## Crystals that contain antimony: elastic constant C44 and minimum optical phonon frequency

I run PBE+D3 calculations in CP2K for 7 crystals that contain antimony, and the table shows the resulting elastic constant C44 and minimum optical phonon frequency.

| crystal | structure | C44 (GPa) | min. optical phonon at Γ (cm⁻¹) |
|---|---|---|---|
| BaSb2 | P6/mmm | 10.1 | −62.63 |
| LiSbTe2 | R-3m | 21.7 | 20.35 |
| GaBSbAs | R3m | 49.2 | 79.94 |
| AlIn3SbAs3 | P3m1 | 20.8 | 31.03 |
| Al4SbAs3 | P-43m | 48.9 | 83.20 |
| GaIn2Sb3 | P3m1 | 19.9 | 31.02 |
| LiSbS2 | R-3m | 27.3 | 47.12 |

Crystals with a higher elastic constant C44 mostly have a higher minimum optical phonon frequency as well, though not without exception. Compare LiSbTe2 with AlIn3SbAs3. The elastic constant C44 is 21.7 GPa for LiSbTe2 and 20.8 GPa for AlIn3SbAs3. The minimum optical phonon frequency is 20.35 cm⁻¹ and 31.03 cm⁻¹. So LiSbTe2 has the higher elastic constant C44 and yet the lower minimum optical phonon frequency. The elastic constant C44 is highest for GaBSbAs, at 49.2 GPa, and lowest for BaSb2, at 10.1 GPa. Averaged over the crystals that contain arsenic, 3 in all, the elastic constant C44 is 39.6 GPa. For the rest it is 19.8 GPa.

A negative phonon frequency in this table stands for an imaginary frequency. It indicates that the structure does not remain stable in this form.